Calculations with PBEsol in VASP were carried out for 14 crystals of the CsCl type. The table lists the resulting elastic constant C12, Poisson's ratio and transverse speed of sound.

| crystal | C12 (GPa) | Poisson's ratio | transverse speed of sound (km/s) |
|---|---|---|---|
| WMo | 192.63 | 0.30 | 3.1 |
| GaCo | 178.33 | 0.33 | 2.8 |
| ScCd | 66.14 | 0.29 | 2.4 |
| ScPd | 101.56 | 0.35 | 2.4 |
| NbCo | 182.45 | 0.38 | 2.4 |
| ZnIr | 208.85 | 0.34 | 2.4 |
| CaIn | 31.74 | 0.25 | 2.2 |
| HfZn | 112.38 | 0.32 | 2.1 |
| YIn | 59.48 | 0.34 | 1.9 |
| KBr | 5.72 | 0.28 | 1.7 |
| RbBr | 7.04 | 0.26 | 1.6 |
| CsBr | 8.14 | 0.25 | 1.4 |
| NiGe | 142.38 | 0.45 | 1.4 |
| CsI | 6.73 | 0.24 | 1.3 |

Of all entries, NiGe had the highest Poisson's ratio (0.45) and CsI the lowest (0.24). In most cases, the crystals with the higher Poisson's ratio also showed the higher elastic constant C12. Against the tendency, ScPd shows a higher Poisson's ratio than WMo (0.35 vs. 0.30), while its elastic constant C12 is lower (101.56 GPa vs. 192.63 GPa). The 3 crystals that contain bromine had a mean Poisson's ratio of 0.26, the others one of 0.33. In the series KBr 0.28, RbBr 0.26, CsBr 0.25, where one element moved down a group, the Poisson's ratio fell at each step.